Calculated density of states near the Fermi level and work function of films that contain indium

This section reports density of states near the Fermi level and work function of 11 films that contain indium, computed with r2SCAN in the unnamed code. Structures were taken from a prior relaxation with PBE.

| crystal | crystal structure | film | DOS within 0.2 eV of the Fermi level (states/eV per atom) | work function (eV) |
|---|---|---|---|---|
| In2Ni3Sb2(010) | Cm | 4.1 Å | 0.6 | 4.35 |
| In2Sb(110) | – | 15 Å, Sb at the surface | 0.5 | 4.74 |
| TiNbInC(11-20) | P-6m2 | 6.3 Å | 0.5 | 3.63 |
| In2Ni3Bi2(110) | C2/m | 11.9 Å | 0.5 | 4.26 |
| ZrTiInN(11-20) | P-6m2 | 4.8 Å | 0.5 | 3.63 |
| In2Ag(101) | I4/mcm | 6.6 Å | 0.5 | 4.06 |
| In4CuAg(100) | I422 | 10.3 Å | 0.5 | 3.99 |
| MgIn5(10-10) | P-62m | 10.1 Å | 0.4 | 4.09 |
| InPd2Sb(100) | Pmma | 10.5 Å | 0.3 | 4.42 |
| In2SbP(11-20) | R-3m | 4.0 Å | 0.2 | 4.77 |
| In3Cu5O4(100) | P2 | 9.0 Å | 0.1 | 3.74 |

In these data the work function is not a useful indicator of the density of states near the Fermi level. A similar work function does not imply a similar density of states near the Fermi level: In2Sb(110) and In2SbP(11-20) have work functions of 4.74 eV and 4.77 eV, but densities of states near the Fermi level of 0.5 states/eV per atom and 0.2 states/eV per atom. Splitting the table by whether the crystals contain antimony gives mean work functions of 4.57 eV for those 4 crystals and 3.91 eV for the others.